This table contains band gaps of 8 crystals that contain phosphorus. The values come from r2SCAN+D3(BJ) calculations run in GPAW. Prior to these calculations, all structures had been relaxed with r2SCAN. The mean atomic mass follows directly from the composition and is not a calculation result.

| crystal | band gap (eV) | mean atomic mass (u) |
|---|---|---|
| Al5As2P3 (C2) | 1.8 | 38 |
| Ga6AsP5 (Cm) | 1.8 | 54 |
| Ga5As2P3 (C2) | 1.8 | 59 |
| B5As2P3 (C2) | 1.4 | 30 |
| In2CdSnAsP3 (Cm) | 0.7 | 79 |
| GaInSbP (Pmc2_1) | 0.7 | 84 |
| In5As2P3 (C2) | 0.6 | 82 |
| In3As2P (C2) | 0.4 | 88 |

Replacing one element by the next member of its group does not shift the band gap consistently: B5As2P3 1.4 eV, Al5As2P3 1.8 eV, Ga5As2P3 1.8 eV, In5As2P3 0.6 eV. Where the band gap is larger, the mean atomic mass is usually lower. The tendency does not hold for Ga6AsP5 compared with B5As2P3. With band gap values of 1.8 eV and 1.4 eV, their mean atomic masses are 54 u and 30 u, so the mean atomic mass of Ga6AsP5 is higher. Averaged over the 4 entries that contain indium, the band gap is 0.6 eV, compared with 1.7 eV for the rest.